Calculated mean nearest-neighbour distance, density of states near the Fermi level and band gap for films that contain gallium

The following 10 films that contain gallium were calculated with PBEsol. The program was Quantum ESPRESSO 7.5. The table shows their mean nearest-neighbour distance, density of states near the Fermi level and band gap.

```
crystal,crystal structure,film,mean nearest-neighbour distance (Å),DOS within 0.2 eV of the Fermi level (states/eV per atom),band gap (eV)
Ti9Ga2In(0001),–,"7 Å, Ga at the surface",2.8299,1.466,0.000
TiGa(101),P4/mmm,9.1 Å,2.7330,1.061,0.000
La5Al3Ga2Ge5(110),–,"8 Å, Ga at the surface",2.6765,0.471,0.000
TiGaSb(100),Fdd2,7.9 Å,2.6700,0.850,0.000
Li2GaPd(110),F-43m,6.4 Å,2.5133,0.501,0.000
GaRu3(100),I4/mmm,3.7 Å,2.4910,0.852,0.000
AlGaCu(110),–,"8 Å, Al at the surface",2.4856,0.484,0.000
AlGa2Cu2Si(110),–,"8 Å, Si at the surface",2.4558,0.405,0.000
Ga3In2N5(110),–,"8 Å, In at the surface",2.0828,0.141,0.000
Al2Ga3N5(110),–,"8 Å, Al at the surface",1.9915,0.058,0.000
```

Among these crystals, the mean nearest-neighbour distance of Ti9Ga2In(0001) is largest, namely 2.8299 Å. That of Al2Ga3N5(110) is smallest, namely 1.9915 Å. The density of states near the Fermi level and the mean nearest-neighbour distance tend to rise together. Where the density of states near the Fermi level is higher, the mean nearest-neighbour distance is mostly larger too. Compare GaRu3(100) and La5Al3Ga2Ge5(110). The density of states near the Fermi level of GaRu3(100) is higher, at 0.852 states/eV per atom against 0.471 states/eV per atom. Yet its mean nearest-neighbour distance is smaller: 2.4910 Å against 2.6765 Å.